**Mean nearest-neighbour distance and density in crystals of space group F-43m**

With PBE in SIESTA 5.4.2, we calculate the mean nearest-neighbour distance and density of 13 crystals of space group F-43m and list them below.

| crystal | mean nearest-neighbour distance (Å) | density (g/cm³) |
|---|---|---|
| ZrSiO4 | 1.70 | 2.1 |
| HfSnO4 | 1.94 | 3.3 |
| HfGeO4 | 1.79 | 3.4 |
| Zn2SeS | 2.39 | 4.6 |
| Li2AgSb | 2.88 | 5.5 |
| KSrTiBiO6 | 2.17 | 5.8 |
| CaTaBiO6 | 2.09 | 6.4 |
| KSrHfBiO6 | 2.25 | 6.8 |
| Li2AgBi | 2.96 | 6.9 |
| Cu2Te | 2.65 | 7.3 |
| Li2GaAu | 2.70 | 7.7 |
| InCu2Ag | 2.75 | 9.1 |
| ZnNiAuPd | 2.65 | 12.4 |

Crystals with a larger mean nearest-neighbour distance mostly have a higher density as well. The tendency fails for Li2AgBi against ZnNiAuPd: the mean nearest-neighbour distance of Li2AgBi is larger (2.96 Å versus 2.65 Å), and still its density is lower (6.9 g/cm³ versus 12.4 g/cm³). We find a further counterexample in Li2AgSb and Cu2Te. The mean nearest-neighbour distance of Li2AgSb is larger (2.88 Å compared with 2.65 Å), but the density of Li2AgSb is lower than that of Cu2Te, at 5.5 g/cm³ against 7.3 g/cm³.